Films that contain copper and their calculated density of states near the Fermi level and surface energy

The table below lists the density of states near the Fermi level and surface energy of 12 films that contain copper, as calculated with r2SCAN in GPAW 26.7.0.

| crystal | crystal structure | film | DOS within 0.2 eV of the Fermi level (states/eV per atom) | surface energy (J/m²) |
|---|---|---|---|---|
| NiCuSb2(10-10) | P-3m1 | 14.0 Å | 0.411 | 0.726 |
| NiCu5(100) | C2/m | 3.8 Å | 0.464 | 1.833 |
| Zr2Cu(001) | I4/mmm | 11.0 Å | 1.669 | 2.308 |
| Cu3Ge(100) | Pmmn | 10.4 Å | 0.337 | 1.067 |
| BaCu2As2(101) | I4/mmm | 11.8 Å | 0.457 | 0.662 |
| AlCu(11-20) | WC type | 8.3 Å | 0.343 | 1.232 |
| Mg2Cu2SnSb(100) | Pmn2_1 | 4.3 Å | 0.346 | 0.875 |
| Al6CuRu2(100) | C2/m | 8.4 Å | 0.336 | 1.650 |
| Cu3Ag(111) | Cu3Au type | 4.3 Å | 0.281 | 1.256 |
| Cu2Ag(11-20) | P-3m1 | 4.0 Å | 0.382 | 1.336 |
| CuAg(001) | P2_1/m | 6.0 Å | 0.260 | 1.234 |
| CuS2(001) | Pa-3 | 8.6 Å | 0.626 | 0.320 |

The highest surface energy in the table belongs to Zr2Cu(001) (2.308 J/m²), the lowest to CuS2(001) (0.320 J/m²). No consistent connection between the surface energy and the density of states near the Fermi level can be discerned in these data.